Crystals of two elements: densities of states near the Fermi level

For 17 crystals of two elements I calculated densities of states near the Fermi level with revPBE. The runs were done in ABINIT, and the results are in the table. The structures had been relaxed with PBEsol beforehand. The mean atomic mass is not a calculated result. It follows directly from the formula.

| crystal | structure | mean atomic mass (u) | DOS within 0.2 eV of the Fermi level (states/eV per atom) |
|---|---|---|---|
| TlH | rock salt | 103 | 0.237 |
| CuRu3 | R-3m | 92 | 0.893 |
| NbP | WC type | 62 | 0.253 |
| SiC | rock salt | 20 | 0.140 |
| PdIr | R-3m | 149 | 1.213 |
| SiGe | I-4m2 | 50 | 0.362 |
| Al3Cu | R-3m | 36 | 0.415 |
| WN | wurtzite | 99 | 0.675 |
| Si2C | P3m1 | 23 | 0.199 |
| Al3W | I4/mmm | 66 | 0.648 |
| WP | WC type | 107 | 0.380 |
| TaP | WC type | 106 | 0.142 |
| MoN | wurtzite | 55 | 0.720 |
| ZrN | rock salt | 53 | 0.328 |
| AlW2 | Fmmm | 132 | 0.530 |
| Al3Mo | I4/mmm | 44 | 0.746 |
| VN | rock salt | 32 | 0.831 |

The highest density of states near the Fermi level in the table belongs to PdIr (1.213 states/eV per atom), the lowest to SiC (0.140 states/eV per atom). Knowing the mean atomic mass of a crystal here tells you little about its density of states near the Fermi level. Splitting the table, the 3 crystals that contain silicon average 0.234 states/eV per atom in density of states near the Fermi level, against 0.572 states/eV per atom for all others.